### Young's modulus, density and bulk modulus for a set of crystals that contain oxygen

Each row of the table below is one of 10 crystals that contain oxygen. The columns give the Young's modulus, density and bulk modulus, which we calculated with PET-OMAD-S+D3(BJ) in UPET.

```
crystal,Young's modulus (GPa),density (g/cm³),bulk modulus (GPa)
LaOF (half-Heusler),388,6.10,216.62
CaTiO3 (cubic perovskite),281,4.07,190.08
GeSnO4 (Cmmm),258,6.65,215.39
HfO2 (P4_2/nmc),228,10.93,196.57
LaOF (R-3m),206,6.00,119.26
LuScV2O8 (I-4m2),147,5.19,155.70
WMo3O8 (P-6m2),144,7.41,100.14
InCuW2O8 (P2),136,8.22,148.92
AlClO (Pmmn),104,3.03,57.88
NaLi3VInO6 (P1),69,3.61,62.31
```

- Of all the crystals, LaOF (half-Heusler) had the highest Young's modulus (388 GPa), while NaLi3VInO6 had the lowest (69 GPa).
- The Young's modulus and the bulk modulus tended to move together. Crystals whose Young's modulus was higher mostly had a bulk modulus that was higher.
- The trend did not hold for every pair. CaTiO3 had the higher Young's modulus (281 GPa against 258 GPa), yet its bulk modulus (190.08 GPa) was lower than that of GeSnO4 (215.39 GPa).